# Calculated effective hole mass and effective electron mass for crystals that contain tellurium

Using VASP and the PBEsol method, we computed the effective hole mass and effective electron mass for 10 crystals that contain tellurium, and the table gathers them in one place.

```
crystal	hole mass (mₑ)	electron mass (mₑ)
RbTlTe (Pnma)	1.046	0.57
Hg4Te2SeS (Cm)	1.193	0.48
K3TeF (Pm-3m)	0.649	0.27
Mg8Te3Se4S (R-3m)	0.314	0.25
KNaLi2Te2 (Pccm)	0.538	0.23
Mg6Te5Se (Cmmm)	0.313	0.22
Mg2TeSe (Cm)	0.539	0.19
MgTe (P6_3mc)	0.445	0.17
Ba3GeTe4 (Pm-3m)	0.362	0.15
Zn3CdTeSeS2 (Cm)	0.245	0.11
```

Of all the crystals in the table, RbTlTe has the largest effective electron mass, at 0.57 mₑ, and Zn3CdTeSeS2 has the smallest, at 0.11 mₑ. There is a general tendency in the table for a larger effective electron mass to go along with a larger effective hole mass. One exception is Mg8Te3Se4S. Its effective electron mass of 0.25 mₑ is larger than the 0.19 mₑ of Mg2TeSe, but its effective hole mass, at 0.314 mₑ, is smaller than that of Mg2TeSe, at 0.539 mₑ.